# Calculated values: shear modulus, Debye temperature and volume per atom of crystals that contain aluminium

All values in the table were calculated with PET-MAD-S 1.6+D3(BJ) in UPET 0.3.1 and give the shear modulus, Debye temperature and volume per atom of 15 crystals that contain aluminium.

```
crystal        structure  shear modulus (GPa)  elastic Debye temperature (K)  volume per atom (Å³)
Sc3Al4InN8          R-3m                  172                         903.07                 9.775
Sc4AlGa3N8            Cm                  146                         793.10                10.054
Sc3Al2InN6            Cm                  124                         740.93                10.491
AlGa2B3P6             Cm                   80                         636.56                15.563
AlB2PN2               Cm                   46                         634.90                13.106
AlGaInN3            P3m1                   87                         563.32                12.271
Al2B3As4P             Cm                   74                         542.48                16.323
AlGa4P5              I-4                   50                         438.18                19.997
Al5InAs2P4            Cm                   42                         420.23                21.828
AlGaInP3            P3m1                   41                         387.43                21.791
AlGa3In2As3P3         P1                   39                         333.34                22.891
Al2Cu2TeSeS2          P1                   30                         313.47                20.822
Al2In2SbAsP2        Pmm2                   32                         301.32                25.302
CaAlBiO           P6_3mc                   33                         290.29                21.965
AlAuSeS               Cc                   19                         203.77                22.267
```

The Debye temperature is highest for Sc3Al4InN8 (903.07 K) and lowest for AlAuSeS (203.77 K). As a tendency, a higher Debye temperature is found together with a higher shear modulus. Al2B3As4P runs against this tendency: its shear modulus is higher than that of AlB2PN2 (74 GPa vs. 46 GPa), but its Debye temperature is lower (542.48 K vs. 634.90 K).